# Calculated band gaps for crystals of two elements

Here we look at 8 crystals of two elements. Their band gaps were calculated with SCAN, using GPAW, and are given in the table. Before these calculations, the crystal structures had been relaxed with r2SCAN+D3(BJ). Unlike the other columns, the mean atomic mass is taken from the formula and not from the calculations.

```json
[
  {"crystal": "SnF4", "structure": "I4/mmm", "mean atomic mass (u)": 38.94, "band gap (eV)": 4.029},
  {"crystal": "SiC", "structure": "P6_3/mmc", "mean atomic mass (u)": 20.05, "band gap (eV)": 1.371},
  {"crystal": "GaTe", "structure": "zinc blende", "mean atomic mass (u)": 98.66, "band gap (eV)": 0.000},
  {"crystal": "GaSe", "structure": "P6_3mc", "mean atomic mass (u)": 74.35, "band gap (eV)": 1.370},
  {"crystal": "SiBr3", "structure": "C2/m", "mean atomic mass (u)": 66.95, "band gap (eV)": 4.518},
  {"crystal": "GaTe", "structure": "NiAs type", "mean atomic mass (u)": 98.66, "band gap (eV)": 0.000},
  {"crystal": "HBr", "structure": "Cmc2_1", "mean atomic mass (u)": 40.46, "band gap (eV)": 5.212},
  {"crystal": "ZrSe2", "structure": "P4_2/nmc", "mean atomic mass (u)": 83.06, "band gap (eV)": 0.815}
]
```

Crystals with a higher mean atomic mass mostly have a smaller band gap. This does not hold for SiBr3 and SiC, though: the mean atomic mass of SiBr3 is higher (66.95 u compared with 20.05 u), yet its band gap is larger than that of SiC (4.518 eV compared with 1.371 eV). For the 3 crystals in the table that contain gallium, the mean band gap comes to 0.457 eV. For all the others it is 3.189 eV.